The table lists the substitution energy and change in volume per atom of 19 point defects in crystals that contain carbon, calculated with MACE-MPA-0 in MACE.

```
crystal     crystal structure                                                              defect  substitution energy (eV)  change in volume (%)
ZrNb3Si2C6               P3m1                                           N-doped, cell of 36 atoms                     -1.84                 -0.76
GeC7                    P-43m                                          Si-doped, cell of 64 atoms                     -2.20                 -0.48
GeSnC2                   P3m1                                          Al-doped, cell of 32 atoms                     -0.69                 -0.35
C                    P6_3/mmc                                           N-doped, cell of 48 atoms                      1.20                 -0.13
TiSiC2                    R3m  Zr-doped, −1% biaxial strain in the (0001) plane, cell of 64 atoms                      0.55                  0.43
Ni3C                     R-3c                                          Mn-doped, cell of 32 atoms                     -0.16                  0.50
Ta3Nb2C5                 R-3m                                          Zr-doped, cell of 40 atoms                     -1.04                  0.58
TaNbC2                  P-6m2                                          Sb-doped, cell of 32 atoms                      4.70                  0.91
Hf5C2N3                  C2/m                                           B-doped, cell of 30 atoms                      2.78                  1.22
Ti8CN3                  P-4m2                                           B-doped, cell of 24 atoms                      3.06                  1.30
TiTaC2                 P4/mmm                                          Hf-doped, cell of 32 atoms                     -0.11                  1.36
TaSiC2                   P3m1                                          As-doped, cell of 36 atoms                     -0.15                  2.23
VSiC2                    P3m1                                          Bi-doped, cell of 48 atoms                      3.39                  2.37
KCSN                     Pbcm                                           P-doped, cell of 32 atoms                      1.84                  2.55
Ta4CN                   P-3m1                                           S-doped, cell of 24 atoms                      1.05                  2.68
TaVC2                    R-3m                                          Pb-doped, cell of 28 atoms                      6.95                  2.95
Si4Ge3C                  Amm2                                           P-doped, cell of 32 atoms                     -2.12                  3.59
TiAlC2                   R-3m                                           S-doped, cell of 28 atoms                     -1.70                  4.04
Ge7C                    P-43m                                          As-doped, cell of 32 atoms                     -2.10                  4.57
```

The change in volume per atom ranges from -0.76 % for N-doped ZrNb3Si2C6 to 4.57 % for As-doped Ge7C. The change in volume per atom does not follow the substitution energy in any clear way for these crystals. A mean change in volume per atom of 0.24 % is found for the 3 crystals that contain niobium, against 1.80 % for all other entries.